Given below are distance to the site's neighbours and change in volume per atom of 18 point defects in crystals that contain silicon, as calculated with MACE-MPA-0 using MACE.

```
crystal      crystal structure                                                               defect  mean distance to neighbours (Å)  change in volume (%)
MgHfSi2O7                   C2                                            B-doped, cell of 33 atoms                            1.494                −1.994
Hf2Si3C5                   R3m                                           Ta-doped, cell of 30 atoms                            2.038                −1.246
Si3Ge                      R3m  B-doped, +4.5% biaxial strain in the (0001) plane, cell of 28 atoms                            2.189                −1.237
Si2Ge3Sn                    Cm                                                              8.33% P                            2.461                −0.970
Mg2SiSnN4                  I-4                                           Zn-doped, cell of 32 atoms                            2.084                −0.359
SiGe                        Cm                                                               10% As                            2.471                −0.330
HfPdSi                    Pnma                                           Zn-doped, cell of 24 atoms                            2.837                −0.183
Ni2SiO4                 spinel                                            P-doped, cell of 56 atoms                            1.569                 0.275
ZrSi                      Pnma                    6.25% Al, −1.6% biaxial strain in the (001) plane                            2.720                 0.360
BaSi2                   P4_132                                           Zn-doped, cell of 24 atoms                            2.499                 0.634
ThTc2Si2                I4/mmm  Ge-doped, +1.6% biaxial strain in the (001) plane, cell of 25 atoms                            2.518                 0.741
SiGeO4                    Pnc2                                           Ga-doped, cell of 24 atoms                            1.967                 0.993
NiPtSi2                     Pm                                                             8.33% Ge                            2.712                 1.066
Ni2Pd2SiGe3                 Pm                                           As-doped, cell of 32 atoms                            2.600                 1.113
Si2GeSnO8                 Cmm2                                                              6.25% H                            1.961                 1.171
Si3GeO8                   P2/m                                                              12.5% N                            1.829                 1.745
TiSiC2                    P3m1                                           As-doped, cell of 48 atoms                            2.298                 2.042
LaAlSi                  I4_1md                                           Pb-doped, cell of 30 atoms                            2.662                 2.172
```

Knowing the change in volume per atom of a crystal here says little about its distance to the site's neighbours. Averaged over the 3 crystals that contain hafnium, the change in volume per atom is −1.141 %. Over the remaining crystals it is 0.628 %. Pb-doped LaAlSi has the largest change in volume per atom in the table, at 2.172 %. B-doped MgHfSi2O7 has the smallest, at −1.994 %.